### Computed work function and density of states near the Fermi level of films that contain tungsten

The following values are calculated, not measured: work function and density of states near the Fermi level for 8 films that contain tungsten, obtained with RPBE in SIESTA 5.4.2. These values refer to structures relaxed beforehand with PBEsol.

| crystal | crystal structure | film | work function (eV) | DOS within 0.2 eV of the Fermi level (states/eV per atom) |
|---|---|---|---|---|
| CoW2B2(100) | Immm | 4.7 Å | 4.2 | 0.826 |
| W3Si4As2(001) | – | 12 Å, As at the surface | 4.7 | 0.684 |
| WMoSi3Ge(010) | Amm2 | 6.8 Å | 4.0 | 0.638 |
| RuWO4(100) | Cmmm | 10.1 Å | 5.4 | 0.614 |
| WGe2(110) | I4/mmm | 7.0 Å | 4.1 | 0.594 |
| W2C(010) | Pbcn | 12.1 Å | 3.8 | 0.531 |
| WSnO4(100) | Cmmm | 10.2 Å | 4.9 | 0.391 |
| W3Si4Ge2(100) | C2/m | 11.9 Å | 4.5 | 0.341 |

In this set of crystals, the density of states near the Fermi level and the work function do not appear to be related in any clear way. The work function ranges from 3.8 eV for W2C(010) to 5.4 eV for RuWO4(100).